Worked example: the density of states near the Fermi level and energy above the bulk of sheets that contain sulfur

We begin with a table of 8 sheets that contain sulfur. It shows the density of states near the Fermi level and energy above the bulk of each crystal, calculated in VASP with rev-vdW-DF2.

<table>
<tr><th>crystal</th><th>form</th><th>DOS within 0.2 eV of the Fermi level (states/eV per atom)</th><th>energy above the bulk (J/m²)</th></tr>
<tr><td>CoSO</td><td>2 layers</td><td>1.2</td><td>0.67</td></tr>
<tr><td>VS2</td><td>3 layers</td><td>0.5</td><td>0.42</td></tr>
<tr><td>GeTe3S</td><td>single layer</td><td>0.3</td><td>0.36</td></tr>
<tr><td>Nb2PdSe3S3</td><td>2 layers</td><td>0.2</td><td>0.39</td></tr>
<tr><td>TaNbPdS6</td><td>single layer</td><td>0.2</td><td>0.38</td></tr>
<tr><td>YVS6</td><td>2 layers</td><td>0.3</td><td>0.40</td></tr>
<tr><td>NbS2</td><td>5 layers</td><td>0.9</td><td>0.41</td></tr>
<tr><td>TiS2</td><td>5 layers</td><td>0.5</td><td>0.39</td></tr>
</table>

There is a general tendency for the density of states near the Fermi level to be higher where the energy above the bulk is higher. Not every crystal fits this picture. For Nb2PdSe3S3 the energy above the bulk is 0.39 J/m², which is higher than the 0.36 J/m² of GeTe3S, but for GeTe3S the density of states near the Fermi level is 0.3 states/eV per atom, and that of Nb2PdSe3S3, 0.2 states/eV per atom, is lower.